For 11 point defects in crystals that contain germanium, the outward shift of the neighbours, maximum shift of a host atom and defect formation energy listed here were calculated with SevenNet-l3i5, using SevenNet.

<table>
<tr><th>crystal</th><th>crystal structure</th><th>defect</th><th>mean outward shift of neighbours (Å)</th><th>max. shift of a host atom (Å)</th><th>defect formation energy (eV)</th></tr>
<tr><td>Hf2SiGeO8</td><td>I-4</td><td>Si-on-Hf antisite (site 2 of 2), cell of 24 atoms</td><td>0.0</td><td>0.4</td><td>6.636</td></tr>
<tr><td>HfTiGe2O8</td><td>Immm</td><td>O vacancy (next to 2 Ge and 1 Ti), cell of 35 atoms</td><td>0.1</td><td>0.4</td><td>3.915</td></tr>
<tr><td>GeSnO4</td><td>I4_1md</td><td>O vacancy (next to 2 Ge and 1 Sn), cell of 35 atoms</td><td>0.0</td><td>0.3</td><td>3.886</td></tr>
<tr><td>Si2GeN4</td><td>Imma</td><td>N vacancy (next to 1 Ge and 3 Si), cell of 27 atoms</td><td>−0.1</td><td>0.8</td><td>3.350</td></tr>
<tr><td>K2Ge2Pb2O7</td><td>P-3</td><td>O vacancy (4-fold site), cell of 25 atoms</td><td>−0.1</td><td>0.6</td><td>3.271</td></tr>
<tr><td>Si3Ge7</td><td>R3m</td><td>Ge vacancy (site 6 of 7), cell of 29 atoms</td><td>−0.3</td><td>0.4</td><td>2.008</td></tr>
<tr><td>Si4Ge7Sn3</td><td>I-4m2</td><td>Sn vacancy (site 2 of 2), cell of 27 atoms</td><td>−0.4</td><td>0.4</td><td>1.844</td></tr>
<tr><td>SiGe2</td><td>P3m1</td><td>Ge vacancy (next to 1 Ge and 3 Si), cell of 23 atoms</td><td>−0.6</td><td>2.1</td><td>1.681</td></tr>
<tr><td>Ge5Sn</td><td>Cm</td><td>Sn vacancy (site 1 of 2), cell of 35 atoms</td><td>−0.5</td><td>0.5</td><td>1.516</td></tr>
<tr><td>GeSn3O8</td><td>Immm</td><td>Ge-on-Sn antisite (site 2 of 2), cell of 24 atoms</td><td>−0.1</td><td>0.1</td><td>0.549</td></tr>
<tr><td>SnGeSiC</td><td>Pm</td><td>Si vacancy (next to 4 Ge), cell of 23 atoms</td><td>−0.5</td><td>1.6</td><td>0.379</td></tr>
</table>

At the top of the range in outward shift of the neighbours stands the O vacancy in HfTiGe2O8 with 0.1 Å, while the Ge vacancy in SiGe2, with −0.6 Å, sits at the bottom. As a rule, the outward shift of the neighbours tends to be larger where the defect formation energy is higher. One exception is the Sn vacancy in Si4Ge7Sn3: its defect formation energy is higher than that of the Ge-on-Sn antisite in GeSn3O8 (1.844 eV against 0.549 eV), yet its outward shift of the neighbours, −0.4 Å, is smaller than that of the Ge-on-Sn antisite in GeSn3O8, −0.1 Å. Splitting the table, the 5 crystals that contain oxygen average 0.0 Å in outward shift of the neighbours, and the rest −0.4 Å.

The energies listed are for neutral defects, with atoms exchanged with the pure elements.